## Formation energy, volume per atom, maximum zone-centre phonon frequency without LO shift and density of crystals that contain barium

PET-MAD-S 1.6 calculations in UPET supply the formation energy, volume per atom, maximum zone-centre phonon frequency without LO shift and density for the 13 crystals that contain barium of this table.

```
crystal        structure  formation energy (eV/atom)  volume per atom (Å³)  max. phonon at Γ, no LO shift (cm⁻¹)  density (g/cm³)
BaHfZn2           P4/mmm                      −0.083                 23.69                                151.71            7.825
BaSrSn6            Fm-3m                      −0.358                 29.72                                142.82            6.545
Ba2ZnH6           I4/mmm                      −0.461                 13.55                               1399.46            4.711
Ba3Mg2Hf3Sb10       Amm2                      −0.503                 27.96                                257.05            7.304
Ba2PdH6             Cmce                      −0.555                 14.13                               1787.73            5.053
BaZn2AsP            P4mm                      −0.729                 26.01                                299.84            4.775
Ba2Hf2H3N3         P-4m2                      −1.114                 14.95                               1147.75            7.516
BaSrMg4P4          P-3m1                      −1.152                 24.16                                365.43            3.066
BaZrTe3         P6_3/mmc                      −1.426                 34.76                                229.60            5.841
Ba5Br8Cl2           P4/n                      −2.746                 35.48                                181.13            4.358
BaSrCl4           P4/mmm                      −2.924                 30.65                                205.61            3.312
BaSrI2F2            R-3m                      −2.942                 32.05                                219.43            4.462
BaSr3F8            Pm-3m                      −4.250                 17.08                                354.26            4.474
```

Crystals with a larger volume per atom tend to have a lower maximum zone-centre phonon frequency without LO shift, though not in every case. Compared with BaHfZn2, BaZrTe3 has the larger volume per atom (34.76 Å³ against 23.69 Å³) and still the higher maximum zone-centre phonon frequency without LO shift (229.60 cm⁻¹ against 151.71 cm⁻¹). A mean maximum zone-centre phonon frequency without LO shift of 1444.98 cm⁻¹ holds for the 3 crystals that contain hydrogen, and one of 240.69 cm⁻¹ for the others. Ba2PdH6 has the highest maximum zone-centre phonon frequency without LO shift in the table (1787.73 cm⁻¹). The lowest belongs to BaSrSn6 (142.82 cm⁻¹).

Some of these crystals exist only on paper, and calculations of this kind do not show which of them can be made.